For this comparison I took 6 crystals that contain indium and calculated their minimum optical phonon frequency and density with PBE+D3(BJ)-ATM, using the unnamed code.

| crystal | structure | min. optical phonon at Γ (cm⁻¹) | density (g/cm³) |
|---|---|---|---|
| AlGaIn2O6 | P-6m2 | 86 | 6.132 |
| Y2InN3 | P-3m1 | 95 | 6.680 |
| In2SeS | P-3m1 | 19 | 5.041 |
| ScInN2 | P4/mmm | 150 | 6.471 |
| AlGaIn2S6 | P-6m2 | −118 | 4.132 |
| AlGaIn2Se6 | P-6m2 | −118 | 5.405 |

The minimum optical phonon frequency and the density largely move in step: the higher the one, the higher the other, as a rule. In2SeS and AlGaIn2Se6 break the pattern. With 19 cm⁻¹, In2SeS has the higher minimum optical phonon frequency (against −118 cm⁻¹ for AlGaIn2Se6), while its density of 5.041 g/cm³ is lower than the 5.405 g/cm³ of AlGaIn2Se6. Any minus sign in the phonon column should be read as an imaginary frequency, and I take it as a sign that the structure is unstable in this form. These calculations do not show which of the crystals can be made in practice. Some of them exist only on paper.